Using Quantum ESPRESSO at the rSCAN level, we calculated the maximum atomic spin moments of 15 crystals that contain cobalt. The results are tabulated below. Before these calculations, all structures had been relaxed with PBEsol. Unlike the other columns, the mean atomic mass requires no calculation, as it is fixed by the formula.

```
crystal	structure	mean atomic mass (u)	max. spin moment of an atom (μB)
FeCoPt2	Pmmm	126	3.41
Co2PdPt	Pmmm	105	2.19
FeCoNiPt	Pmm2	92	3.23
CoNi4Cu2Pt	P3m1	77	2.03
CoNiRu	P3m1	73	2.02
Mn2CoRh	Heusler	68	3.47
MnCrCoRh	P4/nmm	67	3.61
CoNi2Cu	P3m1	60	2.01
FeCoNi2	Pmmm	58	3.09
FeCo	CsCl type	57	3.17
Mn3Co3Ni2	P4mm	57	3.43
MnFe3Co2	P-3m1	57	3.14
Mn2Fe3Co	P-3m1	56	3.18
CoF2	rutile	32	2.60
Li2Mn3CoO8	R3m	26	2.63
```

Within this set, knowing the maximum atomic spin moment of a crystal says little about its mean atomic mass. A near-identical maximum atomic spin moment, 3.41 μB for FeCoPt2 and 3.43 μB for Mn3Co3Ni2, does not bring a similar mean atomic mass. The values are 126 u and 57 u. The 6 crystals that contain manganese have a mean maximum atomic spin moment of 3.24 μB, compared with 2.64 μB for the rest.